Effective electron mass and effective hole mass of crystals of space group I-4m2

Using VASP with mBJ, we computed the effective electron mass and effective hole mass of 7 crystals of space group I-4m2. The table gives the values. Structure relaxation had been done in advance, with r2SCAN. Unlike the other columns, the mean atomic mass followed directly from the formula.

| crystal | mean atomic mass (u) | electron mass (mₑ) | hole mass (mₑ) |
|---|---|---|---|
| Cd5TeSe4 | 101 | 0.163 | 0.44 |
| Sc2GeTe2Se2 | 82 | 0.543 | 0.23 |
| Lu2H2C | 73 | 1.616 | 0.59 |
| Mg5TeSe4 | 57 | 0.275 | 0.83 |
| MgZn2SeS2 | 50 | 0.267 | 0.65 |
| Zn2BeSeS2 | 47 | 0.266 | 0.53 |
| CaMgNCl | 28 | 0.332 | 1.42 |

On the whole, the effective hole mass tended to be smaller where the mean atomic mass was higher. The trend did not hold for Mg5TeSe4 and Zn2BeSeS2: Mg5TeSe4 had the higher mean atomic mass (57 u, against 47 u for Zn2BeSeS2), but its effective hole mass, 0.83 mₑ, was larger than that of Zn2BeSeS2, 0.53 mₑ.